Here are the maximum zone-centre phonon frequency without LO shift and volume per atom I calculated for 13 crystals that contain zinc, using optB88-vdW as implemented in CP2K 2026.2. The column with the mean atomic mass needs no calculation, as it is fixed by the formula.

```
crystal       structure  max. phonon at Γ, no LO shift (cm⁻¹)  mean atomic mass (u)  volume per atom (Å³)
ZnGeN2              R3m                                   719                    42                 12.10
LiZnP      half-Heusler                                   354                    34                 16.13
NbZn2       cubic Laves                                   330                    75                 15.22
Zn3HgSeS3          P3m1                                   324                    71                 22.78
ZnSnP2            P-4m2                                   317                    62                 23.59
ZnCu2PbS4         I-42m                                   303                    66                 21.73
ZnGeS2             P4mm                                   299                    51                 21.80
ZnNi          CsCl type                                   231                    62                 12.13
ZnSnAs2           P-4m2                                   230                    83                 26.76
ZnBiAsSe            R3m                                   218                   107                 30.81
ZnPbSe2            P3m1                                   208                   108                 31.23
ZnSnSb2           P-4m2                                   194                   107                 33.37
KZnBi            P4/nmm                                   134                   104                 31.76
```

The highest maximum zone-centre phonon frequency without LO shift belongs to ZnGeN2 and the lowest maximum zone-centre phonon frequency without LO shift belongs to KZnBi, with values of 719 cm⁻¹ and 134 cm⁻¹. The volume per atom and the maximum zone-centre phonon frequency without LO shift broadly run against each other here, so that a larger volume per atom usually comes with a lower maximum zone-centre phonon frequency without LO shift.

An example that does not follow the pattern is Zn3HgSeS3, whose volume per atom of 22.78 Å³ exceeds the 12.13 Å³ of ZnNi, while the maximum zone-centre phonon frequency without LO shift of Zn3HgSeS3 (324 cm⁻¹) is higher than that of ZnNi (231 cm⁻¹). Take ZnSnP2 317 cm⁻¹, ZnSnAs2 230 cm⁻¹, ZnSnSb2 194 cm⁻¹, where one element moves down its group and the rest stay the same. The maximum zone-centre phonon frequency without LO shift goes down at every step. ZnGeN2 and ZnNi have nearly the same volume per atom, 12.10 Å³ and 12.13 Å³, yet their maximum zone-centre phonon frequencies without LO shift differ clearly, at 719 cm⁻¹ and 231 cm⁻¹.